Crystals with the bcc structure compared by density and lattice parameter a

Below are density and lattice parameter a of 14 crystals with the bcc structure. None of the values is measured. They were computed in VASP with r2SCAN.

| crystal | density (g/cm³) | a (Å) |
|---|---|---|
| Pt | 20.89 | 3.142 |
| Au | 18.48 | 3.277 |
| Hf | 13.43 | 3.534 |
| Tl | 11.31 | 3.917 |
| Ni | 9.29 | 2.758 |
| Ce | 8.73 | 3.763 |
| Yb | 8.57 | 4.062 |
| Zr | 6.59 | 3.582 |
| Ti | 4.60 | 3.257 |
| B | 2.98 | 2.294 |
| C | 2.93 | 2.386 |
| Be | 1.91 | 2.502 |
| Cs | 1.80 | 6.225 |
| Mg | 1.80 | 3.554 |

No clear trend links the density to the lattice parameter a here. At the top of the lattice parameter a range is Cs, with 6.225 Å. At the bottom is B, with 2.294 Å.